Table of maximum atomic spin moment and formation energy: crystals that contain iron

I computed the maximum atomic spin moment and formation energy for 13 crystals that contain iron with PBEsol, using GPAW 26.7.0, and collect the results in the following table. The mean atomic mass is not a result of my calculations. It follows directly from the formula.

| crystal | structure | max. spin moment of an atom (μB) | mean atomic mass (u) | formation energy (eV/atom) |
|---|---|---|---|---|
| Fe2SbTe | P-6m2 | 1.207 | 90.26 | −0.04 |
| Fe2Co5Cu3 | P3m1 | 2.160 | 59.70 | 0.07 |
| Fe3Co3Ni2 | P2/m | 2.506 | 57.72 | 0.01 |
| Fe2Co6Ni6PdPt | I-42m | 2.585 | 69.93 | −0.01 |
| MnFeCo6Ni6Pt2 | I-42m | 2.628 | 75.42 | −0.01 |
| Fe3Co | Pmma | 2.653 | 56.62 | −0.02 |
| Sr2CdFeO4 | I4/mmm | 2.661 | 50.94 | −1.91 |
| FeCoPd | P3m1 | 2.675 | 73.73 | 0.10 |
| Al2InFe3Co6 | Immm | 2.731 | 57.49 | −0.20 |
| Nb4FeS8 | F-43m | 3.114 | 52.61 | −1.00 |
| VFeO3 | R32 | 3.387 | 30.96 | −1.78 |
| AlFeF5 | Immm | 3.563 | 25.40 | −2.76 |
| LaFeO3 | P-3m1 | 3.859 | 48.55 | −2.03 |

The maximum atomic spin moment and the mean atomic mass tend to move in opposite directions: where the maximum atomic spin moment is larger, the mean atomic mass is mostly lower. Not every pair follows this. For MnFeCo6Ni6Pt2 the maximum atomic spin moment is 2.628 μB and for Fe2Co5Cu3 it is 2.160 μB, so MnFeCo6Ni6Pt2 has the larger maximum atomic spin moment, yet the mean atomic mass of MnFeCo6Ni6Pt2, 75.42 u, is higher than that of Fe2Co5Cu3, 59.70 u. The maximum atomic spin moment ranges from 1.207 μB for Fe2SbTe up to 3.859 μB for LaFeO3. Averaged over the 3 crystals that contain oxygen, the maximum atomic spin moment is 3.302 μB. The remaining crystals average 2.582 μB.